Calculated distance to the site's neighbours and change in volume per atom of point defects in crystals that contain iron

For 9 point defects in crystals that contain iron I calculated the distance to the site's neighbours and change in volume per atom with MACE-MPA-0, running the calculations in MACE. The table lists the results.

| crystal | crystal structure | defect | mean distance to neighbours (Å) | change in volume (%) |
|---|---|---|---|---|
| Fe2Ni3Pt3 | P4mm | 8.33% Cu | 2.6360 | 0.2 |
| Mn3Fe3Co2 | P-4m2 | 16.7% Ni | 2.4715 | 0.8 |
| Fe8CoNi7 | P2/m | 14.3% Cu | 2.5394 | 0.5 |
| FeNiPdPt | Pmmm | 25% Co | 2.6238 | -2.1 |
| Fe2As | P4/nmm | Zn-doped, cell of 24 atoms | 2.5817 | 1.2 |
| Fe4Ni7Pt5 | P-4m2 | 10% Ag | 2.6406 | 0.4 |
| Li2Fe2AsP | P4mm | Se-doped, cell of 24 atoms | 2.3670 | 0.6 |
| FeCo2Si | Heusler | 25% Ge | 2.4778 | 1.6 |
| Fe3Ni5Pt4 | Pmmm | 12.5% Zn | 2.6371 | -0.7 |

Most crystals with a larger distance to the site's neighbours come out with a smaller change in volume per atom. Compare Fe4Ni7Pt5 with 10% Ag with FeNiPdPt with 25% Co. With 2.6406 Å against 2.6238 Å, Fe4Ni7Pt5 with 10% Ag has a larger distance to the site's neighbours, yet its change in volume per atom of 0.4 % is larger than the -2.1 % of FeNiPdPt with 25% Co. Zn-doped Fe2As and Se-doped Li2Fe2AsP also go against the tendency. Zn-doped Fe2As has the larger distance to the site's neighbours (2.5817 Å against 2.3670 Å), yet its change in volume per atom of 1.2 % is larger than that of Se-doped Li2Fe2AsP, which is 0.6 %. Of all the crystals here, FeCo2Si with 25% Ge has the largest change in volume per atom (1.6 %) and FeNiPdPt with 25% Co the smallest change in volume per atom (-2.1 %). For the 4 crystals that contain platinum, the change in volume per atom averages -0.6 %, against 0.9 % for the remaining ones.